### Refractive index and minimum direct gap for a set of crystals that contain iodine

This table gives the refractive index and minimum direct gap of 17 crystals that contain iodine. The figures were calculated, using PBE within VASP. Some of these crystals exist only on paper, and calculations of this kind do not show whether all of them can be made.

```
crystal    structure  long-wavelength refractive index  minimum direct gap (eV)
AgI        rock salt                             2.717                      2.3
PbIBr         P4/nmm                             2.541                      1.9
PbI2          rutile                             2.501                      2.2
Ca2PI           R-3m                             2.434                      1.9
Sr2IN           R-3m                             2.353                      1.9
PbIF          P4/nmm                             2.264                      2.3
AgI      zinc blende                             2.256                      1.3
PbBIF4         F-43m                             2.166                      2.8
SrMgI4          R-3m                             2.120                      2.2
LiIO3           P6_3                             1.908                      3.7
TlI      zinc blende                             1.853                      2.8
NaIO4         I4_1/a                             1.765                      1.9
CsNaHI          P4mm                             1.681                      3.4
KI         rock salt                             1.673                      3.8
RbI        rock salt                             1.646                      3.8
RbIO4         I4_1/a                             1.603                      2.5
CsRbICl          R3m                             1.600                      3.8
```

Of the crystals listed, AgI (rock salt) has the highest refractive index (2.717) and CsRbICl the lowest (1.600). There is a tendency, rather than a strict rule, for a larger minimum direct gap to accompany a lower refractive index. One case running against this is AgI (rock salt), whose minimum direct gap (2.3 eV) exceeds that of AgI (zinc blende) (1.3 eV) while its refractive index (2.717) is higher than that of AgI (zinc blende) (2.256). If we separate out the 3 crystals that contain rubidium, their mean refractive index comes to 1.616, compared with 2.159 for the rest.